The formation energy and minimum direct gap of 15 crystals that contain aluminium were calculated with PBEsol by means of GPAW. The values are reported in the table below.

```
crystal              formation energy (eV/atom)  minimum direct gap (eV)
YScAlN3 (Amm2)                           -1.489                      0.4
Al2O3 (Pbcn)                             -2.981                      5.4
NbAlPb2O6 (P4/mmm)                       -2.197                      0.8
ZnAl2Te2Se2 (C2)                         -0.580                      1.4
Al4AsP3 (Cm)                             -0.537                      1.6
Al3Sb2As (Imm2)                          -0.209                      1.1
ZrAl2PbO6 (R32)                          -2.604                      2.7
Al2Ga3Sb3As2 (Imm2)                      -0.192                      0.3
TaAl3O7 (C222_1)                         -2.614                      3.0
YAlO3 (Imma)                             -3.393                      4.4
Al2InSb3 (Cm)                            -0.100                      0.6
LaY2Al3O9 (Cm)                           -3.136                      2.3
Al5BN6 (R3)                              -1.298                      4.3
Li2AlGaTe4 (Pc)                          -0.620                      1.8
ZnAl2S4 (spinel)                         -1.082                      2.4
```

The formation energy and the minimum direct gap are broadly related in the opposite sense, a higher formation energy usually going with a smaller minimum direct gap. An exception is provided by Al4AsP3 and YScAlN3. The formation energy is higher for Al4AsP3, at -0.537 eV/atom compared with -1.489 eV/atom, yet the minimum direct gap of Al4AsP3 is larger, at 1.6 eV compared with 0.4 eV. The largest minimum direct gap in the table is found for Al2O3 (5.4 eV), and the smallest minimum direct gap for Al2Ga3Sb3As2 (0.3 eV). The mean minimum direct gap is 0.7 eV among the 3 crystals that contain antimony and 2.5 eV among the remaining ones.